Table of films that contain potassium with their band gap and ionisation energy

The table lists the band gap and ionisation energy of 6 films that contain potassium, calculated with PBE+D3(BJ) in CP2K. The crystal structures come from an earlier relaxation with PBE.

| crystal | crystal structure | film | band gap (eV) | ionisation energy (eV) |
|---|---|---|---|---|
| K2O(0001) | P-3 | 9.1 Å | 0.33 | 1.6 |
| K2Ge2CS(11-20) | P3m1 | 7.0 Å | 0.43 | 1.7 |
| KSbS2(001) | C2/c | 8.9 Å | 1.45 | 4.7 |
| KSbO3(11-20) | R-3 | 8.2 Å | 2.08 | 6.0 |
| KBrO3(11-20) | R3m | 9.1 Å | 4.16 | 6.6 |
| CsKSnCl6(110) | F-43m | 11.1 Å | 2.57 | 7.3 |

As a rule, the band gap is larger where the ionisation energy is higher. Compare CsKSnCl6(110) with KBrO3(11-20): the ionisation energy is 7.3 eV for CsKSnCl6(110) and 6.6 eV for KBrO3(11-20), while the band gap is 2.57 eV and 4.16 eV. So the crystal with the higher ionisation energy here has the smaller band gap. The smallest band gap belongs to K2O(0001) (0.33 eV), the largest band gap to KBrO3(11-20) (4.16 eV).